**Defect formation energy and density of states near the Fermi level in a set of point defects in crystals that contain tungsten**

All values in the table are calculated results: the defect formation energy and density of states near the Fermi level of 10 point defects in crystals that contain tungsten, obtained with PBE in ABINIT.

\begin{tabular}{lrrrr}
\hline
crystal & crystal structure & defect & defect formation energy (eV) & DOS within 0.4 eV of the Fermi level (states/eV per atom) \\
\hline
Al10WMo & P312 & W-on-Al antisite (site 2 of 5), cell of 36 atoms & 0.983 & 0.292 \\
WMoSi4 & P4/mmm & Mo vacancy, cell of 23 atoms & 3.907 & 0.188 \\
ZrWS2 & Pmm2 & Zr-on-W antisite, cell of 32 atoms & -3.459 & 0.521 \\
NbWMoSi6 & I4mm & Nb vacancy, cell of 35 atoms & 4.398 & 0.281 \\
WSn3S8 & R-3m & H interstitial, cell of 25 atoms & -0.399 & 0.237 \\
WSiC2 & P6\_3mc & C vacancy (3-fold site), cell of 31 atoms & 1.778 & 0.423 \\
WP2 & Cmc2\_1 & P vacancy (5-fold site), cell of 35 atoms & 3.110 & 0.335 \\
Al5W & P6\_322 & Al-on-W antisite, cell of 36 atoms & 1.156 & 0.292 \\
VWSi2C4 & P3m1 & C vacancy (next to 3 Si and 1 V), cell of 31 atoms & 1.954 & 0.478 \\
TaWMo2P4 & Cm & P vacancy (next to 3 Mo, 1 Ta and 2 W), cell of 23 atoms & 3.178 & 0.537 \\
\hline
\end{tabular}

- We looked for a link between the density of states near the Fermi level and the defect formation energy, but in this table there is no clear one.
- On average, the defect formation energy is 3.116 eV for the 4 crystals that contain molybdenum and 0.690 eV for the rest.
- Of all the crystals in the table, the Nb vacancy in NbWMoSi6 has the highest defect formation energy (4.398 eV) and the Zr-on-W antisite in ZrWS2 the lowest (-3.459 eV).